For 7 sheets that contain tellurium, we worked out the in-plane Young's modulus and mean nearest-neighbour distance. The method was PBEsol, and the program was VASP 6.6.1. The table shows the values.

```
crystal	in-plane Young's modulus (N/m)	mean nearest-neighbour distance (Å)
WTeSe	111	2.59
MoTe2	88	2.72
Sc2TeSe2	75	2.72
Al6Te3SeS2	65	2.45
In2Te3	51	2.91
GeSnTe2	41	2.80
BiTeI	26	3.10
```

Of all the crystals, BiTeI has the largest mean nearest-neighbour distance (3.10 Å). Al6Te3SeS2 has the smallest mean nearest-neighbour distance (2.45 Å). There is a trend in the table. Crystals with a larger mean nearest-neighbour distance tend to have a lower in-plane Young's modulus. The trend does not hold for MoTe2 and Al6Te3SeS2. MoTe2 has a mean nearest-neighbour distance of 2.72 Å and Al6Te3SeS2 one of 2.45 Å. Still, the in-plane Young's modulus of MoTe2 is higher: 88 N/m against 65 N/m.